### Overview of ionisation energy, band gap and electron affinity in films with (110) faces that contain oxygen

Each of the 16 films with (110) faces that contain oxygen in the table was calculated with PBEsol in VASP 6.6.1, and the columns give the resulting ionisation energy, band gap and electron affinity. Before these calculations, all structures had been relaxed with PBE.

| crystal | crystal structure | film | ionisation energy (eV) | band gap (eV) | electron affinity (eV) |
|---|---|---|---|---|---|
| GeSnO4(110) | I4_1md | 9.4 Å | 8.01 | 1.50 | 6.514 |
| SnSiO4(110) | I4_1/amd | 4.6 Å | 7.91 | 1.70 | 6.210 |
| Cd2As2O7(110) | C2/m | 5.6 Å | 7.47 | 1.86 | 5.607 |
| NbBO4(110) | I4_1/amd | 8.9 Å | 7.88 | 2.56 | 5.321 |
| BiVO4(110) | I4_1/amd | 10.5 Å | 7.69 | 2.48 | 5.214 |
| NbNO(110) | I4_1md | 9.7 Å | 6.34 | 1.64 | 4.697 |
| SiO2(110) | C222_1 | 8.8 Å | 7.19 | 2.54 | 4.647 |
| Mg2As2O7(110) | C2/m | 15.5 Å | 7.61 | 3.18 | 4.432 |
| SiGeO4(110) | C222_1 | 15.2 Å | 8.28 | 3.86 | 4.415 |
| MgZn2O3(110) | Cmc2_1 | 9.7 Å | 5.75 | 1.79 | 3.962 |
| ZnBeO2(110) | I-42d | 9.1 Å | 6.37 | 2.60 | 3.771 |
| HfSiO4(110) | F-43m | 5.8 Å | 7.75 | 4.56 | 3.185 |
| Pb2ClOF(110) | Cmme | 8.0 Å | 5.58 | 2.49 | 3.082 |
| AlHO2(110) | Pnma | 4.1 Å | 6.63 | 3.92 | 2.709 |
| Na5La3Lu2O10(110) | – | 8 Å, Lu at the surface | 4.39 | 2.10 | 2.283 |
| NaLaO2(110) | – | 8 Å, La at the surface | 3.42 | 1.77 | 1.646 |

The ionisation energy ranges from 3.42 eV for NaLaO2(110) to 8.28 eV for SiGeO4(110). Where the ionisation energy is higher, the electron affinity is usually larger too. Compare SiGeO4(110) and Cd2As2O7(110): the ionisation energy is 8.28 eV for SiGeO4(110) and 7.47 eV for Cd2As2O7(110), yet the electron affinity of SiGeO4(110), 4.415 eV, is smaller than that of Cd2As2O7(110), 5.607 eV. The tendency also fails for HfSiO4(110) relative to NbNO(110): despite a higher ionisation energy (7.75 eV against 6.34 eV), HfSiO4(110) shows a smaller electron affinity, namely 3.185 eV against 4.697 eV. The mean ionisation energy is 7.78 eV among the 4 crystals that contain silicon and 6.43 eV among the others. Almost the same ionisation energy (7.69 eV for BiVO4(110), 7.75 eV for HfSiO4(110)) goes with a clearly different electron affinity (5.214 eV against 3.185 eV).